This table lists the band gap, mean nearest-neighbour distance and density of 18 crystals that contain arsenic, which I calculated with HSE06 in the unnamed code. Unlike the other columns, the mean atomic mass needs no calculation beyond the formula.

| crystal | band gap (eV) | mean nearest-neighbour distance (Å) | density (g/cm³) | mean atomic mass (u) |
|---|---|---|---|---|
| Al5As2PN2 (R3m) | 0.0 | 2.122 | 3.370 | 34.4 |
| CaAl4As4Se (R3m) | 1.9 | 2.493 | 3.519 | 52.7 |
| MgAl4As4Se (R3m) | 2.0 | 2.464 | 3.602 | 51.1 |
| MgAs2O6 (C2/m) | 4.6 | 1.710 | 3.967 | 30.0 |
| Al3GaCd4As4S4 (R3m) | 1.9 | 2.406 | 4.452 | 64.3 |
| Al4In2Sb4AsP (Cm) | 0.4 | 2.605 | 4.525 | 77.5 |
| Ga2AsP (P2_1/m) | 1.1 | 2.355 | 4.653 | 61.3 |
| Ge2As2O (Cmc2_1) | 1.5 | 2.053 | 4.698 | 62.2 |
| Al2In3As5 (R3m) | 1.0 | 2.539 | 4.902 | 77.3 |
| Be2GeSnAs4 (I-4) | 1.3 | 2.324 | 5.052 | 63.6 |
| AlIn3As4 (P3m1) | 0.8 | 2.571 | 5.153 | 83.9 |
| Cd2Ge2As3P (C2) | 0.7 | 2.440 | 5.284 | 78.2 |
| LuScAs2O8 (I-4m2) | 6.0 | 1.769 | 5.686 | 41.5 |
| TaVSi2AsP (P4mm) | 0.0 | 2.512 | 7.534 | 65.7 |
| NbMoAs4 (P2/m) | 0.0 | 2.557 | 7.870 | 81.4 |
| SrPtAs (P6_3/mmc) | 0.0 | 2.750 | 8.361 | 119.2 |
| MoAs (WC type) | 0.0 | 2.531 | 9.006 | 85.4 |
| TaMoAs4 (P2/m) | 0.0 | 2.553 | 9.287 | 96.1 |

Of all the crystals here, SrPtAs has the largest mean nearest-neighbour distance (2.750 Å) and MgAs2O6 the smallest mean nearest-neighbour distance (1.710 Å). As a rule, the mean atomic mass is higher where the mean nearest-neighbour distance is larger, though not in every case. This does not hold for MgAl4As4Se and Be2GeSnAs4: MgAl4As4Se has the larger mean nearest-neighbour distance of the two, 2.464 Å against 2.324 Å, and still the lower mean atomic mass, 51.1 u against 63.6 u.